This entry collects calculated values of the Young's modulus and bulk modulus for 11 crystals that contain tellurium. All calculations were carried out in MACE 0.3.16 at the MACE-MPA-0 level.

\begin{tabular}{lrrr}
\hline
crystal & structure & Young's modulus (GPa) & bulk modulus (GPa) \\
\hline
Bi2Sb2Te4SeS & Cm & 25 & 15 \\
Co3NiTe4 & P2/m & 116 & 89 \\
Zr2InBiTe2 & P-4m2 & 99 & 84 \\
MgZn2Cd2Te5 & R3m & 38 & 38 \\
SnPb4Te4S & C2/m & 52 & 39 \\
Zn2TeSe & R3m & 58 & 49 \\
RbKTe3 & Cmc2\_1 & 15 & 13 \\
Pb4Te2SeS & P2/m & 55 & 42 \\
ThBaTe4 & C2/m & 33 & 36 \\
BaSrZnTeO6 & F-43m & 132 & 108 \\
Li2AlInTe4 & I-4 & 33 & 26 \\
\hline
\end{tabular}

The highest bulk modulus in the table belongs to BaSrZnTeO6 (108 GPa), the lowest to RbKTe3 (13 GPa). Crystals with a higher bulk modulus tend, on the whole, to have a higher Young's modulus as well. It should be kept in mind that calculations of this type say nothing about whether all of these crystals can be made. Some exist only on paper.